**Computed minimum direct gaps for a set of crystals that contain scandium**

For 12 crystals that contain scandium, the minimum direct gaps were calculated with WC in Elk 10.4.9. The results follow. All structures had been relaxed with PBEsol before these calculations. Unlike the other columns, the mean atomic mass requires no calculation, only the formula.

```
crystal    structure  mean atomic mass (u)  minimum direct gap (eV)
LaSc2S4Br     P4/mmm                    55                     0.68
LaScO3          P3m1                    46                     3.77
ScAl2GaN4       P4mm                    28                     0.68
ScN         P6_3/mmc                    29                     1.07
Sc2GaInO6      P-3m1                    37                     2.17
Sc2O3          P-3m1                    28                     3.89
ScGaN2          R-3m                    36                     2.85
YScAl2N4        P4mm                    30                     0.15
ScAlInN3        I4mm                    38                     0.92
ScAl2InN4       P4mm                    34                     0.74
ScInN2        P4/mmm                    47                     0.87
KScO2           R-3m                    29                     4.10
```

No crystal in the table exceeds the minimum direct gap of KScO2, which is 4.10 eV. None falls below that of YScAl2N4, which is 0.15 eV. Knowing the minimum direct gap of a crystal in this table says little about its mean atomic mass.